### Calculated densities of states near the Fermi level for crystals that contain copper

We calculated the densities of states near the Fermi level of 9 crystals that contain copper with revTPSS, using VASP 6.6.1, and collect the values below. The crystal structures had been relaxed with PBEsol before these calculations. Mean atomic masses are taken from the formulas and do not depend on the calculations.

```
crystal    structure  mean atomic mass (u)  DOS within 0.2 eV of the Fermi level (states/eV per atom)
Cu3Au3Sn2      P-6m2                   127                                                       0.27
AlCuTe2          R3m                    86                                                       0.08
NiCu2Sn         Amm2                    76                                                       0.44
Ti6CuIr         Pm-3                    68                                                       1.33
Al2NiCu5        R-3m                    54                                                       0.32
ZrCuSi2       P4/nmm                    53                                                       0.39
KNbCuN2        P-4m2                    45                                                       0.52
Y2CuO4        I4/mmm                    44                                                       0.10
Al2Cu      CdI2 type                    39                                                       0.24
```

The mean atomic mass and the density of states near the Fermi level show no clear relation in this table. Ti6CuIr reaches the highest density of states near the Fermi level in the table (1.33 states/eV per atom), while AlCuTe2 has the lowest (0.08 states/eV per atom).